# Maximum shift of a host atom, defect formation energy and gap between filled and empty levels of oxygen interstitials

What follows is a table of 7 oxygen interstitials. The maximum shift of a host atom, defect formation energy and gap between filled and empty levels given for each were calculated in the unnamed code with PBE.

```
crystal      crystal structure                            defect  max. shift of a host atom (Å)  defect formation energy (eV)  gap between filled and empty levels (eV)
CaH2                      Pnma  O interstitial, cell of 49 atoms                           0.93                          -3.6                                     3.115
NaLiTaNbO6                  R3  O interstitial, cell of 41 atoms                           0.61                           1.4                                     2.953
YScTa2O8                    P2  O interstitial, cell of 25 atoms                           0.94                           1.4                                     3.740
SnO2                  P4_2/mnm  O interstitial, cell of 25 atoms                           0.73                           2.4                                     0.779
Cs4TiGeCl12               R-3m  O interstitial, cell of 37 atoms                           1.11                           0.3                                     2.083
ZnHg2Te3                    C2  O interstitial, cell of 25 atoms                           0.40                          -0.9                                     0.643
AlGa2In3As6                 Cm  O interstitial, cell of 37 atoms                           0.58                          -1.7                                     0.022
```

The largest gap between filled and empty levels in the table belongs to the O interstitial in YScTa2O8 (3.740 eV), the smallest to the O interstitial in AlGa2In3As6 (0.022 eV). The gap between filled and empty levels tends to follow the maximum shift of a host atom. Crystals whose maximum shift of a host atom is larger mostly show a larger gap between filled and empty levels, though not in every case. Exceptions exist, and the O interstitial in Cs4TiGeCl12 and the O interstitial in CaH2 provide one. Although the O interstitial in Cs4TiGeCl12 has the larger maximum shift of a host atom of the two, 1.11 Å against 0.93 Å, its gap between filled and empty levels of 2.083 eV is smaller than that of the O interstitial in CaH2, 3.115 eV.

The energies below are for neutral defects, with the pure elements serving as the source and sink of atoms.